**Computed band gap and maximum zone-centre phonon frequency without LO shift for crystals that contain cadmium**

Using r2SCAN in the unnamed plane-wave code, we calculated the band gap and maximum zone-centre phonon frequency without LO shift of 11 crystals that contain cadmium, and the results are collected in the table below. The mean atomic mass is given by the formula of each crystal, not by the calculations.

```
crystal,structure,band gap (eV),mean atomic mass (u),"max. phonon at Γ, no LO shift (cm⁻¹)"
HgCdSe2,Pmn2_1,0.164,118,184
CdF2,P4_2/mnm,3.572,50,463
Cd2PCl,R3m,0.000,73,306
Mg2CdHg3O6,C2/m,1.833,72,670
CdSn4Te5,I4,0.000,123,106
Zn7CdS8,P3m1,2.159,52,348
ZnCd3Se2S2,Cmm2,1.365,78,277
CdCu2SiSe2S2,Fmm2,1.097,61,463
MgCdTe2,Pmc2_1,2.063,98,253
Zn2CdTe2S,Cm,1.189,88,292
Ti2CdGeO6,R3,1.469,38,699
```

- For maximum zone-centre phonon frequency without LO shift, Ti2CdGeO6 sits at the upper end of the table with 699 cm⁻¹ and CdSn4Te5 at the lower end with 106 cm⁻¹.
- Where the mean atomic mass is higher, the maximum zone-centre phonon frequency without LO shift is usually lower.
- The trend is not without exceptions. The mean atomic mass of Mg2CdHg3O6 is higher than that of Zn7CdS8, 72 u compared with 52 u, but the maximum zone-centre phonon frequency without LO shift of Mg2CdHg3O6 is higher: 670 cm⁻¹ against 348 cm⁻¹.
- Although Cd2PCl and Mg2CdHg3O6 barely differ in mean atomic mass (73 u and 72 u), their maximum zone-centre phonon frequency without LO shift is clearly different (306 cm⁻¹ and 670 cm⁻¹).
- Those 3 crystals that contain tellurium come out at 217 cm⁻¹ for the mean maximum zone-centre phonon frequency without LO shift, and the remaining crystals at 426 cm⁻¹.

Calculations of this type do not settle whether every crystal listed here can be made, and some of them are purely hypothetical.